Calculated values (PBE, CP2K) of the minimum direct gap and volume per atom for 12 crystals that contain oxygen follow. The mean atomic mass is not a calculated result. It follows from the formula.

```
crystal            minimum direct gap (eV)  volume per atom (Å³)  mean atomic mass (u)
Ba2TeO (P3m1)                         1.25                 40.56                   105
Zr7As4O8 (P-1)                        0.33                 16.95                    56
Zn2CdSnO4 (Pm)                        1.74                 14.36                    53
HfSi2GeN4O2 (P1)                      3.39                 14.27                    40
ScGaIn2O6 (P-6m2)                     1.72                 12.72                    44
ZrHfO4 (Pnc2)                         4.43                 12.49                    56
Sc2GaInO6 (P-6m2)                     2.35                 12.46                    37
Ca2TiSnO6 (I4/m)                      2.78                 12.37                    34
ZrHfTi2O8 (Imm2)                      2.40                 11.70                    41
Mg2HfTiO6 (R3)                        3.79                 11.23                    37
TiO2 (fluorite)                       1.79                  9.43                    27
CO2 (P3_121)                          6.23                  7.40                    15
```

Where the minimum direct gap is larger, the volume per atom is mostly smaller. ZrHfO4 goes against this: its minimum direct gap is larger than that of TiO2 (4.43 eV against 1.79 eV), yet its volume per atom is larger (12.49 Å³ against 9.43 Å³).

Whether each of these crystals can be made is not shown by such calculations. Some of them exist only on paper.